Listed are 6 crystals of the WC type with their lattice parameter c, formation energy, Fermi velocity and density, all computed at the SCAN level in GPAW.

<table>
<tr><th>crystal</th><th>c (Å)</th><th>formation energy (eV/atom)</th><th>mean Fermi velocity (×10⁵ m/s)</th><th>density (g/cm³)</th></tr>
<tr><td>LiIr</td><td>4.36</td><td>-0.31</td><td>4.465</td><td>12.8</td></tr>
<tr><td>IrRu</td><td>4.30</td><td>-0.04</td><td>5.679</td><td>18.0</td></tr>
<tr><td>RhRu</td><td>4.29</td><td>0.04</td><td>4.909</td><td>12.5</td></tr>
<tr><td>CuIr</td><td>4.28</td><td>0.13</td><td>3.228</td><td>16.5</td></tr>
<tr><td>WP</td><td>3.19</td><td>-0.32</td><td>7.305</td><td>12.5</td></tr>
<tr><td>MoP</td><td>3.18</td><td>-0.66</td><td>6.568</td><td>7.4</td></tr>
</table>

The lattice parameter c mostly follows the density, being larger in crystals whose density is higher. IrRu is an exception: its density is higher than that of LiIr (18.0 g/cm³ against 12.8 g/cm³), yet its lattice parameter c is smaller (4.30 Å against 4.36 Å). Averaged over the 3 crystals that contain iridium, the density is 15.8 g/cm³. Over the others it is 10.8 g/cm³. The density ranges from 7.4 g/cm³ for MoP to 18.0 g/cm³ for IrRu.